The volume per atom, density and band gap of crystals of space group P4/nmm that contain oxygen

Here I collect 9 crystals of space group P4/nmm that contain oxygen together with their volume per atom, density and band gap. All values come from my own LDA calculations in VASP 6.6.1.

| crystal | volume per atom (Å³) | density (g/cm³) | band gap (eV) |
|---|---|---|---|
| Sb2Se2O | 21.26 | 6.52 | 0.00 |
| ThTeO | 20.71 | 10.04 | 0.00 |
| LaClO | 18.34 | 5.74 | 3.82 |
| As2Se2O | 18.01 | 5.97 | 0.00 |
| SrO | 15.54 | 5.54 | 3.60 |
| CrAg3ClO4 | 14.53 | 6.03 | 0.73 |
| CdHgO2 | 13.26 | 10.80 | 0.00 |
| CaCdO2 | 12.83 | 5.97 | 1.17 |
| LiHO | 7.97 | 1.66 | 4.23 |

As a rough rule, the higher the density, the smaller the band gap, with some exceptions. Compare CrAg3ClO4 and As2Se2O. The density is 6.03 g/cm³ for CrAg3ClO4 and 5.97 g/cm³ for As2Se2O, the band gap 0.73 eV and 0.00 eV. Here the crystal with the higher density has the larger band gap, contrary to the trend.